**A survey of bulk modulus, density, Young's modulus and maximum zone-centre phonon frequency without LO shift in crystals that contain antimony**

The table below lists the calculated bulk modulus, density, Young's modulus and maximum zone-centre phonon frequency without LO shift of 7 crystals that contain antimony. All values were obtained with PET-MAD-S 1.6 in UPET.

```
crystal      structure  bulk modulus (GPa)  density (g/cm³)  Young's modulus (GPa)  max. phonon at Γ, no LO shift (cm⁻¹)
Ga2InSb3          P3m1                45.0             5.54                     63                                212.01
Al2GaInSb4        P3m1                48.4             4.91                     66                                321.65
AlGa7Sb8          Pmm2                49.0             5.33                     71                                320.53
Y2GaBSb4            Pm                54.1             5.67                     84                                526.12
GaIn5Sb3As3         Cm                49.1             5.59                     63                                224.56
Ga3SbN4             Pm               123.6             6.23                    134                                760.47
LiCu2SbS4        I-42m                56.7             3.96                     62                                382.32
```

Of all the entries, Ga3SbN4 shows the highest density and LiCu2SbS4 the lowest: 6.23 g/cm³ against 3.96 g/cm³. There is a general tendency for the density to be higher where the Young's modulus is higher. The trend fails for AlGa7Sb8 against GaIn5Sb3As3: AlGa7Sb8 leads in Young's modulus (71 GPa against 63 GPa), but its density is lower (5.33 g/cm³ against 5.59 g/cm³). Although their Young's moduli are almost equal (63 GPa for GaIn5Sb3As3, 62 GPa for LiCu2SbS4), the two differ markedly in density, at 5.59 g/cm³ and 3.96 g/cm³.